### Density and elastic constant C13 of crystals of two elements

I ran optB88-vdW calculations in SIESTA 5.4.2 for 8 crystals of two elements. The table gives the resulting density and elastic constant C13 for each of them.

```
crystal  structure  density (g/cm³)  C13 (GPa)
BP        P6_3/mmc            2.120         -2
Na2Zn       I4/mcm            2.446         12
ZrS2        P6_3mc            3.757         13
TiS2        P6_3mc            3.164         14
HfTe2    CdI2 type            7.666         16
CdTe      wurtzite            5.466         27
AlF3          R-3c            3.320         35
InF3          R-3c            5.145         46
```

No crystal in the table has a density above that of HfTe2 (7.666 g/cm³) or below that of BP (2.120 g/cm³). I see a tendency for elastic constant C13 and density to go up together, with some exceptions. Compare AlF3 with HfTe2: with elastic constant C13 values of 35 GPa and 16 GPa, the elastic constant C13 of AlF3 is higher. Its density, however, is lower, at 3.320 g/cm³ against 7.666 g/cm³.